In this exercise we look at 14 single layers. For each one, the band gap and ionisation energy were calculated with r2SCAN, using VASP 6.6.1. The structures used here were relaxed beforehand with PBEsol.

```
crystal,band gap (eV),ionisation energy (eV)
CaMg2Br6,5.351,7.8
HfS2,1.408,7.2
HfSn3S8,1.301,7.1
CaMg2I6,4.202,6.7
TiSn2S6,0.885,6.7
ZrHfS4,1.438,6.7
InSe,2.137,6.3
GeSn3Se7S,0.767,6.2
VSeS,0.489,6.0
RbI,4.734,5.9
NbSeSI2,1.608,5.4
ZnO,1.400,4.8
InI,2.317,4.8
Sn2SeS,1.285,4.4
```

Reading down the ionisation energy column, CaMg2Br6 has the highest value at 7.8 eV, and Sn2SeS has the lowest at 4.4 eV. The ionisation energy and the band gap do not seem to follow each other here in any clear way.